**Computed density and volume per atom across crystals that contain zinc**

Below are the density and volume per atom for 8 crystals that contain zinc, calculated with PBE+D3(BJ) as implemented in SIESTA.

```
crystal,density (g/cm³),volume per atom (Å³)
ZnS (wurtzite),4.08,19.85
MgZn3O4 (Cm),4.86,12.14
Mg3Zn2Se5 (Immm),5.09,19.54
ZnGa2Se4 (I-4),5.10,24.22
ZnGa2Se4 (I-42m),5.13,24.10
ZnIn2Se4 (I-4),5.36,27.03
ZnCdO2 (R3m),6.11,14.26
ZnO (rock salt),6.83,9.90
```

In this table the density and the volume per atom show no clear relation to each other. For reference, density equals mean atomic mass over volume per atom. If the mass is in u and the volume in Å³, a factor of 1.6605 converts the result to g/cm³. The 3 crystals that contain oxygen have a mean density of 5.93 g/cm³, against 4.95 g/cm³ for the rest.